### Table of defect formation energy and gap between filled and empty levels for point defects in crystals that contain tungsten

For 6 point defects in crystals that contain tungsten, the defect formation energy and gap between filled and empty levels were calculated with r2SCAN+rVV10 using VASP 6.6.1. The results are given in the table.

| crystal | crystal structure | defect | defect formation energy (eV) | gap between filled and empty levels (eV) |
|---|---|---|---|---|
| WSe2 | P6_3/mmc | W-on-Se antisite, cell of 24 atoms | 5.33 | 0.00 |
| WMoTe2Se2 | P3m1 | Se-on-W antisite (next to 6 Se), cell of 48 atoms | 4.19 | 0.14 |
| WMo3Te7S | Cm | Te vacancy (site 3 of 7), cell of 23 atoms | 3.18 | 0.04 |
| WMo3Te8 | Pmm2 | Te vacancy (site 2 of 4), cell of 23 atoms | 3.05 | 0.19 |
| WTeS | P-6m2 | W vacancy (next to 6 Te), cell of 35 atoms | 2.41 | 0.00 |
| W2Mo2Te5Se2S | Cm | F interstitial, cell of 25 atoms | -1.56 | 0.00 |

In this set of crystals, the defect formation energy does not follow the gap between filled and empty levels in any clear way. With 5.33 eV, the defect formation energy of the W-on-Se antisite in WSe2 is the highest in the set. With -1.56 eV, that of the F interstitial in W2Mo2Te5Se2S is the lowest. For the 3 crystals that contain sulfur, the mean defect formation energy is 1.34 eV. For the remaining crystals it is 4.19 eV. The pure elements serve as the reference for exchanged atoms, and all defects are neutral.